For 9 crystals with the cubic perovskite structure, the table gives the band gap and volume per atom as calculated with PBE+D3(BJ) in VASP.

| crystal | band gap (eV) | volume per atom (Å³) |
|---|---|---|
| CsPbI3 | 1.336 | 49.97 |
| RbSnBr3 | 0.333 | 38.41 |
| CsCaBr3 | 4.521 | 36.67 |
| CsPbCl3 | 2.052 | 36.23 |
| CsTlCl3 | 0.000 | 33.66 |
| CsTlF3 | 0.000 | 21.53 |
| RbZnF3 | 3.698 | 14.39 |
| KMgH3 | 2.625 | 12.35 |
| AlBiO3 | 1.593 | 10.68 |

Across the table, the volume per atom and the band gap vary without a clear pattern between them. The 5 crystals that contain caesium have a mean volume per atom of 35.61 Å³, while the others average 18.96 Å³. CsPbI3 has the largest volume per atom in the table, 49.97 Å³, and AlBiO3 has the smallest volume per atom, 10.68 Å³. PBE+D3(BJ) usually gives band gaps that are smaller than the measured values.